### Density and volume per atom of crystals that contain sulfur

The table below lists density and volume per atom for 13 crystals that contain sulfur, calculated with r2SCAN in the unnamed plane-wave code.

| crystal | structure | density (g/cm³) | volume per atom (Å³) |
|---|---|---|---|
| Li8SO3 | Pm-3m | 1.93 | 9.7 |
| PdS | P4_2/m | 6.61 | 17.4 |
| Cr2FeS4 | spinel | 3.88 | 17.6 |
| Zn4Se3S | Pm-3m | 6.06 | 18.2 |
| Lu2NiSiS6 | P4/mmm | 5.74 | 18.2 |
| TaNb3S8 | Cmmm | 4.87 | 20.4 |
| Zn2AlAgS4 | I-42m | 4.01 | 20.4 |
| Zn3Hg2S5 | R3m | 5.72 | 22.0 |
| MgS | zinc blende | 2.06 | 22.7 |
| In2HgS4 | spinel | 5.66 | 23.4 |
| Cd4SeS3 | Pm | 4.95 | 26.2 |
| Sn3TeS2 | P-3m1 | 5.64 | 26.9 |
| ZnHgTeS | R3m | 6.51 | 27.2 |

- Of all entries, PdS has the highest density (6.61 g/cm³) and Li8SO3 the lowest (1.93 g/cm³).
- No clear connection between the volume per atom and the density is apparent in these data.
- Dividing the mean atomic mass (in u) by the volume per atom (in Å³) and multiplying by 1.6605 yields the density in g/cm³.
- For the 3 entries that contain mercury, the mean density comes to 5.96 g/cm³. The rest of the table averages 4.58 g/cm³.
- Although PdS and Cr2FeS4 are close in volume per atom, at 17.4 Å³ and 17.6 Å³, their density is 6.61 g/cm³ and 3.88 g/cm³ respectively.